Below are the lattice parameter b, effective hole mass, formation energy and volume per atom of 15 crystals of space group Pm that contain sulfur, all calculated with PBE+D3(BJ) in GPAW 26.7.0.

| crystal | b (Å) | hole mass (mₑ) | formation energy (eV/atom) | volume per atom (Å³) |
|---|---|---|---|---|
| Sb4Se3SI4 | 4.09 | 1.02 | -0.5005 | 30.23 |
| WMoTeSe2S | 3.30 | 1.01 | -0.5791 | 20.37 |
| W2Mo2TeSe4S3 | 3.25 | 0.93 | -0.6964 | 19.35 |
| W3MoTe2Se4S2 | 3.30 | 0.92 | -0.5561 | 20.23 |
| Mo4TeSe2S5 | 3.22 | 0.91 | -0.8227 | 18.64 |
| W3MoTeSe4S3 | 3.25 | 0.88 | -0.6719 | 19.38 |
| Sn4Se3S5 | 3.73 | 0.80 | -0.4814 | 23.70 |
| BiSb3S4Br4 | 3.96 | 0.78 | -0.6617 | 26.22 |
| WMoSeS3 | 3.19 | 0.74 | -0.8991 | 17.87 |
| W2Mo2SeS7 | 3.17 | 0.72 | -0.9469 | 17.59 |
| W4Se3S5 | 3.20 | 0.72 | -0.8107 | 18.34 |
| AlInSeS | 3.79 | 0.36 | -0.6315 | 25.22 |
| Al3GaIn4Se4S4 | 3.80 | 0.33 | -0.6203 | 25.23 |
| Al5Ga3Te3Se3S2 | 3.83 | 0.30 | -0.5355 | 25.81 |
| Al2Ga6Te3Se3S2 | 3.85 | 0.26 | -0.4952 | 25.82 |

On the whole, the lattice parameter b rises with the volume per atom in this table. The largest volume per atom belongs to Sb4Se3SI4 (30.23 Å³), while W2Mo2SeS7 has the smallest (17.59 Å³).